## Densities of states near the Fermi level computed for crystals that contain zirconium

For 11 crystals that contain zirconium we compute the densities of states near the Fermi level with rSCAN, using VASP, and collect the results in the table below. The geometries rest on PBE, with which we relax each crystal before the calculations reported here. The formula of each crystal fixes its mean atomic mass, so this column is not a computed result.

| crystal | structure | DOS within 0.2 eV of the Fermi level (states/eV per atom) | mean atomic mass (u) |
|---|---|---|---|
| BaZrTe3 | P6_3/mmc | 0.34 | 122.27 |
| ZrGa2 | Fddd | 0.67 | 76.89 |
| ZrWBC | R3m | 0.38 | 74.47 |
| ZrHfN2 | Pmmn | 0.30 | 74.43 |
| Zr2MnAl | Heusler | 0.79 | 66.09 |
| ZrInCN | P4/mmm | 0.18 | 58.02 |
| ZrNb3N4 | R-3m | 0.42 | 53.25 |
| Zr3NbC4 | R-3m | 0.25 | 51.83 |
| ZrTiSi4 | F222 | 0.33 | 41.91 |
| ZrTiN2 | Pmmn | 0.38 | 41.78 |
| ZrTiN2 | P4/mmm | 0.43 | 41.78 |

Zr2MnAl shows the highest density of states near the Fermi level in the table (0.79 states/eV per atom), while ZrInCN shows the lowest (0.18 states/eV per atom). In this table the mean atomic mass and the density of states near the Fermi level show no clear relation.